Density of states near the Fermi level, mean nearest-neighbour distance, surface energy and work function of films that contain niobium

This table gathers calculated values of the density of states near the Fermi level, mean nearest-neighbour distance, surface energy and work function for 13 films that contain niobium. All of them come from PBEsol calculations run in the unnamed plane-wave code.

| crystal | crystal structure | film | DOS within 0.2 eV of the Fermi level (states/eV per atom) | mean nearest-neighbour distance (Å) | surface energy (J/m²) | work function (eV) |
|---|---|---|---|---|---|---|
| Zr2NbC2N(10-10) | P-3m1 | 8.4 Å | 0.42 | 2.1393 | 3.5 | 3.71 |
| TaNb(010) | Cmmm | 13.9 Å | 1.35 | 2.7823 | 2.5 | 4.71 |
| NbCd3(111) | Cu3Au type | 12.2 Å | 1.05 | 2.9371 | 1.6 | 4.16 |
| HfTa2NbC4(010) | C2/m | 4.8 Å | 0.57 | 2.1618 | 3.8 | 4.00 |
| TaNb4Ru5(100) | C2/m | 13.2 Å | 0.68 | 2.5841 | 2.7 | 4.04 |
| Nb2Au3(110) | I4/mmm | 8.1 Å | 0.89 | 2.7987 | 1.9 | 4.56 |
| NbAl5Ni2(100) | I4/mmm | 3.9 Å | 0.55 | 2.4228 | 2.0 | 4.46 |
| Nb3S4(0001) | P6_3/m | 5.0 Å | 0.41 | 2.3889 | 1.2 | 4.33 |
| Ta2NbTe6(010) | C2/m | 5.4 Å | 0.66 | 2.6718 | 0.7 | 5.12 |
| NbNi4P2(001) | P4_2/mnm | 8.8 Å | 0.79 | 2.2539 | 2.4 | 4.78 |
| Nb2AsP(010) | Imm2 | 5.1 Å | 1.05 | 2.4970 | 2.8 | 4.42 |
| HfTaNbC3(110) | I4mm | 4.5 Å | 0.38 | 2.1686 | 2.0 | 3.31 |
| Nb2Al3Ni(10-10) | P6_3/mmc | 8.9 Å | 0.66 | 2.5530 | 2.3 | 4.13 |

Of the crystals in the table, TaNb(010) has the highest density of states near the Fermi level, at 1.35 states/eV per atom, and HfTaNbC3(110) the lowest density of states near the Fermi level, at 0.38 states/eV per atom. In general, a higher density of states near the Fermi level goes along with a larger mean nearest-neighbour distance in these crystals, with some exceptions. Not every pair fits the tendency. The density of states near the Fermi level of HfTa2NbC4(010) (0.57 states/eV per atom) is higher than that of Nb3S4(0001) (0.41 states/eV per atom), but the mean nearest-neighbour distance of HfTa2NbC4(010), 2.1618 Å, is smaller than the 2.3889 Å found for Nb3S4(0001).